Below are 7 crystals of space group P1 that contain germanium with their bulk modulus, Young's modulus and lattice parameter a, all computed with GFN1-xTB using tblite.

\begin{tabular}{lrrr}
\hline
crystal & bulk modulus (GPa) & Young's modulus (GPa) & a (Å) \\
\hline
Si8GeSnC10 & 195.2 & 311.1 & 5.531 \\
Si10GeSnC8 & 157.6 & 223.7 & 5.762 \\
HfSi4GeN8 & 173.5 & 147.1 & 5.861 \\
Co2Ni2Si3Ge & 124.5 & 135.2 & 5.342 \\
ZrSi4GeN8 & 159.3 & 118.4 & 5.860 \\
Si4Ge6SnPb & 69.9 & 83.7 & 7.167 \\
Si3Ge5SnPb & 69.8 & 81.7 & 5.892 \\
\hline
\end{tabular}

The lattice parameter a is largest for Si4Ge6SnPb (7.167 Å) and smallest for Co2Ni2Si3Ge (5.342 Å). A larger lattice parameter a generally goes with a lower Young's modulus here, though not in every case. Not every pair fits. Although the lattice parameter a of Si10GeSnC8 is larger than that of Co2Ni2Si3Ge (5.762 Å, 5.342 Å), its Young's modulus, 223.7 GPa, is higher than the 135.2 GPa of Co2Ni2Si3Ge.